Values of minimum direct gaps for crystals of space group Pmm2

The minimum direct gaps shown here for 6 crystals of space group Pmm2 come from r2SCAN calculations run in VASP 6.6.1. The crystal structures were relaxed with PBEsol before these calculations. The mean atomic mass isn't a calculated result. It follows directly from the formula.

```
crystal    minimum direct gap (eV)  mean atomic mass (u)
ZrTiSn2O6                    1.788                  47.3
ZrTiPb2O6                    2.707                  64.9
GaIn3SbP3                    0.261                  78.6
ZrHfPb2O6                    2.946                  78.0
BaTi2SnO6                    1.779                  44.8
ZrTiGe2O6                    2.418                  38.0
```

ZrHfPb2O6 comes out on top for minimum direct gap with 2.946 eV, while GaIn3SbP3 sits at the bottom with 0.261 eV. The minimum direct gap doesn't follow the mean atomic mass in any obvious pattern across this table.